We worked through 15 films that contain hafnium in GPAW 26.7.0, computing the ionisation energy and band gap of each with HSE06@PBE, and the results went into the table below. The geometries came from an earlier relaxation with r2SCAN.

```
crystal           crystal structure    film  ionisation energy (eV)  band gap (eV)
HfSiO4(010)                    Cmmm   6.6 Å                    8.57          4.065
ZrHfO4(010)                      Pc   5.2 Å                    8.51          5.818
HfO2(001)                    P2_1/c   7.9 Å                    8.43          6.074
ZrHf3O8(100)                   Cmmm  10.3 Å                    8.16          4.593
MgHfIn2O6(11-20)              P-3m1   3.5 Å                    7.33          3.589
HfGeO4(10-10)                P6_3mc   5.2 Å                    7.02          2.941
ZrHfS4(100)                   I-4m2   5.1 Å                    6.89          2.412
MgHf2O5(001)                   Cmcm  10.4 Å                    6.66          5.155
Sr2HfSiO6(110)                Fm-3m  10.9 Å                    6.33          2.903
Hf2N2O(101)                  I4/mmm   3.7 Å                    5.96          4.005
HfSe2(001)                   P2_1/c  13.2 Å                    5.79          1.807
ZrHfSe4(010)                 P2_1/m   5.9 Å                    5.44          1.591
Na2HfZnO4(010)                 C2/m   7.8 Å                    5.44          3.229
Y2HfO5(001)                    Cmcm   5.4 Å                    5.19          3.932
HfSiC2(11-20)                  P3m1   6.7 Å                    4.13          1.929
```

The highest ionisation energy in the table belonged to HfSiO4(010) (8.57 eV), and the lowest ionisation energy belonged to HfSiC2(11-20) (4.13 eV). As a tendency rather than a strict rule, the crystals with the larger band gaps also had the higher ionisation energies. One exception was Y2HfO5(001) against ZrHfS4(100). Y2HfO5(001) had the larger band gap (3.932 eV against 2.412 eV), yet its ionisation energy was lower, 5.19 eV against 6.89 eV. Another case like that was Hf2N2O(101) versus HfGeO4(10-10). The band gap of Hf2N2O(101) came out at 4.005 eV and that of HfGeO4(10-10) at 2.941 eV, so Hf2N2O(101) was ahead there, but the ionisation energy of Hf2N2O(101) was lower at 5.96 eV, compared with 7.02 eV for HfGeO4(10-10).